# Calculated band gaps for crystals that contain selenium

The values of band gaps shown here for 7 crystals that contain selenium come from WC calculations carried out in FLEUR MaX-R8.1. The crystal structures were relaxed beforehand with PBEsol. The mean atomic mass depends only on the formula, so it is not an outcome of the calculations. Measured band gaps are usually larger than those calculated with WC.

```
crystal	mean atomic mass (u)	band gap (eV)
Sn2SeS3 (R-3m)	68.76	0.624
MgZnSe2 (R-3m)	61.91	0.305
Sn2SeS (Pmm2)	87.11	0.000
Mg6SeSO4 (P-3m1)	26.74	0.000
MgZnSe2 (R3m)	61.91	1.527
Pb2TeSe (P-4m2)	155.24	0.182
Sb4Te2Se (R-3m)	117.32	0.000
```

Knowing the mean atomic mass of a crystal in this table tells one little about its band gap.